### Crystals of space group I4/mmm: calculated Debye temperature and shear modulus

Here we compare 15 crystals of space group I4/mmm in terms of their Debye temperature and shear modulus. The values were computed with PBEsol, using VASP. Only the mean atomic mass is not a calculated quantity here. It is determined by the chemical formula.

| crystal | elastic Debye temperature (K) | shear modulus (GPa) | mean atomic mass (u) |
|---|---|---|---|
| HfAl3 | 479.6 | 89.56 | 64.86 |
| Pt3Re | 363.1 | 155.93 | 192.86 |
| ZrTa2C3 | 620.2 | 212.81 | 81.53 |
| Sc2GaN3 | 787.2 | 144.59 | 33.61 |
| V2Al | 597.9 | 97.30 | 42.96 |
| TaGa3 | 381.6 | 86.88 | 97.53 |
| Sc2AlIn5 | 266.6 | 33.37 | 86.37 |
| NbMo2 | 432.2 | 105.27 | 94.94 |
| LaOs2Si2 | 353.2 | 83.73 | 115.11 |
| Mg3H2Cl4 | 339.3 | 15.02 | 24.08 |
| SrAg2Ge2 | 273.2 | 36.69 | 89.72 |
| Cr2In | 443.0 | 89.33 | 72.94 |
| CaRu2As2 | 369.7 | 62.18 | 78.41 |
| CuPd3 | 311.1 | 56.93 | 95.70 |
| ScNi2Ge2 | 340.5 | 43.12 | 61.52 |

The Debye temperature spans a range from 266.6 K for Sc2AlIn5 to 787.2 K for Sc2GaN3. There is a general tendency for the shear modulus to be higher where the Debye temperature is higher.

A counterexample is provided by HfAl3 and Pt3Re. With a Debye temperature of 479.6 K, HfAl3 lies above Pt3Re at 363.1 K, but its shear modulus, at 89.56 GPa, is lower than the 155.93 GPa found for Pt3Re. Although Pt3Re and CaRu2As2 share nearly the same Debye temperature (363.1 K versus 369.7 K), they differ clearly in shear modulus, at 155.93 GPa and 62.18 GPa.